### Values of density of states near the Fermi level and work function in films that contain platinum

Below are calculated density of states near the Fermi level and work function for 9 films that contain platinum. The values come from PBEsol calculations run in GPAW 26.7.0. Before these calculations, all structures were relaxed with r2SCAN.

\begin{tabular}{lrrrr}
\hline
crystal & crystal structure & film & DOS within 0.2 eV of the Fermi level (states/eV per atom) & work function (eV) \\
\hline
Au8Pt(001) & I4/mmm & 4.1 Å & 0.336 & 5.32 \\
Pt2SiGe(100) & Pmn2\_1 & 5.4 Å & 0.471 & 4.90 \\
PdPtSi2(010) & Pmc2\_1 & 18.0 Å & 0.430 & 4.90 \\
PtGe(001) & Pnma & 9.1 Å & 0.430 & 4.74 \\
Al2Pt(110) & antifluorite & 10.4 Å & 0.447 & 4.59 \\
PdPtSiGe(010) & Pmc2\_1 & 6.1 Å & 0.426 & 4.41 \\
PtSn4(001) & Ccce & 12.8 Å & 0.469 & 4.24 \\
Sc4GaPt3(11-20) & R-3m & 11.6 Å & 0.627 & 3.76 \\
CaGaPt(010) & Pnma & 8.8 Å & 0.562 & 3.59 \\
\hline
\end{tabular}

Where the density of states near the Fermi level is higher, the work function is usually smaller. The trend does not hold for Pt2SiGe(100) compared with PdPtSiGe(010). With a density of states near the Fermi level of 0.471 states/eV per atom against 0.426 states/eV per atom, Pt2SiGe(100) still has the larger work function, 4.90 eV against 4.41 eV.